For 10 crystals that contain arsenic, the table reports the minimum direct gap and volume per atom as calculated with PBEsol+D3(BJ) in SIESTA. The calculations do not produce the mean atomic mass. The formula alone determines it.

| crystal | structure | minimum direct gap (eV) | volume per atom (Å³) | mean atomic mass (u) |
|---|---|---|---|---|
| Al2GaSb2As | P3m1 | 0.3 | 26.46 | 74 |
| Ga3AlAs4 | I-42m | 1.0 | 22.49 | 67 |
| Ga3As2P | P3m1 | 1.0 | 21.65 | 65 |
| K5AuAsP | P6_3mc | 0.8 | 30.36 | 62 |
| Ga2AsP | P3m1 | 1.0 | 21.13 | 61 |
| AlGa2As2P | I-4m2 | 1.5 | 21.69 | 58 |
| Al4Sb2AsP | Pm | 0.6 | 24.83 | 57 |
| Al2BAs3 | I-4m2 | 1.0 | 19.44 | 48 |
| BAs | zinc blende | 3.4 | 13.60 | 43 |
| Al5As2P3 | I-4m2 | 1.4 | 21.17 | 38 |

The volume per atom and the minimum direct gap mostly run in opposite directions: a larger volume per atom usually comes with a smaller minimum direct gap. Compared with Al2BAs3, AlGa2As2P has a larger volume per atom (21.69 Å³ against 19.44 Å³) and still a minimum direct gap that is larger (1.5 eV against 1.0 eV). The table places BAs at the top in minimum direct gap with 3.4 eV and Al2GaSb2As at the bottom with 0.3 eV.